## Crystals that contain zinc and their calculated volume per atom and formation energy

Listed below are 13 crystals that contain zinc together with their volume per atom and formation energy. These quantities were computed at the MACE-MPA-0+D3(BJ) level, and MACE 0.3.16 was used for all calculations.

```
crystal,structure,volume per atom (Å³),formation energy (eV/atom)
Zn2Al2GaInO8,C2/m,10.7,-2.304
MgZnS2,P-4m2,20.9,-1.178
Cs2Zn3SN2,P6/mmm,28.2,-0.087
Zn3CdTe4,P-43m,30.2,-0.367
TiZnCl2O2,Pmm2,17.3,-2.124
Zn2Cd2TeSe3,R3m,27.2,-0.511
ZnGeN2,Pna2_1,11.6,-0.335
Mg5Zn3S8,R3m,16.6,-1.231
MgZnSe2,P3m1,24.5,-0.955
Mg3ZnO4,Pm-3m,9.5,-2.607
Mg3Zn4O7,Imm2,12.0,-2.113
Mg3Zn2Pb3S8,C2/m,20.5,-0.933
ZnAlInO4,R3m,11.4,-2.238
```

Among the crystals considered, Cs2Zn3SN2 has the highest formation energy, at -0.087 eV/atom, while the lowest formation energy, -2.607 eV/atom, is obtained for Mg3ZnO4. In most cases, the formation energy is higher where the volume per atom is larger. A deviation is observed for MgZnS2 compared with ZnGeN2. Its volume per atom is larger (20.9 Å³ against 11.6 Å³), but its formation energy (-1.178 eV/atom) is lower than that of ZnGeN2 (-0.335 eV/atom). Although ZnGeN2 and ZnAlInO4 have nearly equal values of the volume per atom, 11.6 Å³ and 11.4 Å³, the formation energy is -0.335 eV/atom for ZnGeN2 and -2.238 eV/atom for ZnAlInO4.